A worked example: density of states near the Fermi level, Fermi velocity, volume per atom and formation energy in crystals of space group R-3m

Here we look at 14 crystals of space group R-3m. For each one, the density of states near the Fermi level, Fermi velocity, volume per atom and formation energy were computed with PW91, using VASP, and the results are collected in the table.

```
crystal  DOS within 0.2 eV of the Fermi level (states/eV per atom)  mean Fermi velocity (×10⁵ m/s)  volume per atom (Å³)  formation energy (eV/atom)
ZrWN2                                                         0.47                           6.032                  11.1                      -0.839
LaPt2Si                                                       0.48                           5.952                  20.7                      -1.017
AgMo                                                          0.78                           5.840                  16.6                       0.504
CuMo                                                          0.75                           5.731                  14.2                       0.334
NbMo                                                          0.93                           5.688                  17.5                       0.259
AlMo                                                          0.67                           5.624                  15.7                      -0.020
LaPd2Si                                                       0.56                           5.460                  20.4                      -0.824
LaCu2Si                                                       0.59                           4.637                  18.8                      -0.392
LaNi2Si                                                       0.71                           4.174                  17.6                      -0.667
NiMo                                                          1.28                           4.050                  13.6                       0.184
CoRh                                                          1.58                           3.465                  12.8                       0.077
CoPd                                                          1.18                           3.345                  13.4                       0.109
NiPd                                                          1.67                           2.752                  13.4                       0.063
LaCo2Si                                                       0.89                           2.490                  17.4                      -0.505
```

There is a tendency here, though not a strict law. A higher density of states near the Fermi level generally goes with a lower Fermi velocity. AgMo and LaPd2Si run against this tendency. AgMo has the higher density of states near the Fermi level of the two (0.78 states/eV per atom and 0.56 states/eV per atom), while its Fermi velocity is higher (5.840 ×10⁵ m/s and 5.460 ×10⁵ m/s). The highest Fermi velocity belongs to ZrWN2 (6.032 ×10⁵ m/s), the lowest to LaCo2Si (2.490 ×10⁵ m/s). The 3 crystals that contain cobalt have a mean Fermi velocity of 3.100 ×10⁵ m/s. For the others the mean is 5.085 ×10⁵ m/s. In LaNi2Si 4.174 ×10⁵ m/s, LaPd2Si 5.460 ×10⁵ m/s, LaPt2Si 5.952 ×10⁵ m/s, a single element is replaced by the next one down its group each time, and the Fermi velocity goes up with each replacement.